Overview of minimum direct gap and electron affinity in films with (001) faces

We ran PBE calculations in GPAW for 8 films with (001) faces, and the table shows the resulting minimum direct gap and electron affinity.

```
crystal,crystal structure,film,minimum direct gap (eV),electron affinity (eV)
Si(001),diamond,"5.5 Å, H-capped",2.04,3.377
MoSBr(001),F-43m,10.1 Å,0.67,4.297
SrO(001),–,"13 Å, Sr at the surface",2.44,1.159
Mg2ZnO3(001),Immm,9.1 Å,1.35,3.046
NaCl(001),rock salt,8.4 Å,4.98,1.749
Ge(001),P4_32_12,"10.7 Å, H-capped",1.16,3.954
TlI(001),rock salt,10.7 Å,2.48,2.704
ZnBi(001),Pbca,8.5 Å,0.39,3.860
```

At the upper end of the electron affinity range is MoSBr(001), with 4.297 eV. At the lower end is SrO(001), with 1.159 eV. Looking at electron affinity and minimum direct gap side by side, most crystals with a larger electron affinity show a smaller minimum direct gap. The trend does not hold for Si(001) and Mg2ZnO3(001). Si(001) has a larger electron affinity than Mg2ZnO3(001) (3.377 eV and 3.046 eV). Its minimum direct gap of 2.04 eV is still larger than the 1.35 eV of Mg2ZnO3(001).